Density and mean nearest-neighbour distance of crystals that contain zirconium

The table below lists the density and mean nearest-neighbour distance of 17 crystals that contain zirconium, calculated with PBEsol+U in the unnamed code. The mean atomic mass column needs no calculation of the crystal. The formula fixes it.

\begin{tabular}{lrrr}
\hline
crystal & density (g/cm³) & mean atomic mass (u) & mean nearest-neighbour distance (Å) \\
\hline
Zr2HfTiSe8 (P-4m2) & 6.36 & 86.71 & 2.655 \\
ZrTiPb2O6 (P4mm) & 7.95 & 64.95 & 2.042 \\
ZrHf3O8 (I-42m) & 9.50 & 62.89 & 2.063 \\
Ba2ZrSnO6 (Fm-3m) & 6.75 & 58.06 & 2.242 \\
Zr2HfTiS8 (P-4m2) & 4.73 & 55.44 & 2.514 \\
ZrHf2TiO8 (I-4) & 7.97 & 52.01 & 1.977 \\
ZrHf2TiO8 (C222) & 6.45 & 52.01 & 2.009 \\
Ba2ZrTiO6 (Fm-3m) & 6.26 & 50.97 & 2.172 \\
ZrSO (P4/nmm) & 5.74 & 46.43 & 2.356 \\
BaSrZrTiO6 (F-43m) & 5.77 & 46.00 & 2.156 \\
BaCaZr2O6 (Fm-3m) & 5.33 & 45.59 & 2.242 \\
Zr2HfTiO8 (P-4m2) & 6.93 & 44.73 & 2.032 \\
ZrHfTiGeO8 (P2) & 5.73 & 43.18 & 1.935 \\
Sr2ZrTiO6 (Fm-3m) & 5.28 & 41.03 & 2.138 \\
ZrTiGe2O8 (C222) & 4.85 & 34.36 & 1.918 \\
ZrSiO4 (Cmmm) & 4.94 & 30.55 & 1.852 \\
ZrTi3O8 (C222) & 4.14 & 30.23 & 1.946 \\
\hline
\end{tabular}

The density ranges from 4.14 g/cm³ for ZrTi3O8 up to 9.50 g/cm³ for ZrHf3O8. There is a clear tendency in the table. Crystals whose mean atomic mass is higher usually have a density that is higher. An exception is Zr2HfTiS8: its mean atomic mass is higher than that of Zr2HfTiO8 (55.44 u against 44.73 u), yet its density is lower (4.73 g/cm³ against 6.93 g/cm³). Although the atoms of Zr2HfTiS8 are heavier than those of Zr2HfTiO8, it is the less dense of the two, because its volume per atom of 19.443 Å³ is larger than the 10.722 Å³ of Zr2HfTiO8. Not every group series is steady: Zr2HfTiO8 6.93 g/cm³, Zr2HfTiS8 4.73 g/cm³, Zr2HfTiSe8 6.36 g/cm³. Here the density neither rises nor falls all the way.